# Calculated lattice parameter b, density of states near the Fermi level and lattice parameter a of crystals of space group Immm that contain nitrogen

The table contains 11 crystals of space group Immm that contain nitrogen. For each crystal it shows the lattice parameter b, density of states near the Fermi level and lattice parameter a, calculated with PBEsol in VASP.

```
crystal	b (Å)	DOS within 0.2 eV of the Fermi level (states/eV per atom)	a (Å)
TaNb2CN2	4.3979	0.42	3.1181
Ti3Mo2N5	4.1998	0.41	2.9761
Hf3BN2	4.5700	0.24	3.2492
Zr3Hf2N5	4.5291	0.29	3.2004
Hf2NbCN2	4.4466	0.31	3.1816
Zr2Nb3CN4	4.4467	0.41	3.1625
Zr2NbCN2	4.4946	0.33	3.2125
Zr2HfN3	4.5304	0.32	3.2046
ZrV4N5	4.2025	0.71	2.9609
Hf2TiN3	4.4125	0.37	3.1250
Ti2NbCN2	4.2949	0.36	3.0291
```

Among these crystals, the density of states near the Fermi level ranges from 0.24 states/eV per atom for Hf3BN2 to 0.71 states/eV per atom for ZrV4N5. The table shows a tendency for the density of states near the Fermi level to decrease as the lattice parameter a increases. Some crystals do not fit this tendency. Compare Zr2Nb3CN4 and Ti2NbCN2. Zr2Nb3CN4 has the larger lattice parameter a, 3.1625 Å against 3.0291 Å. Its density of states near the Fermi level, however, is higher: 0.41 states/eV per atom against 0.36 states/eV per atom.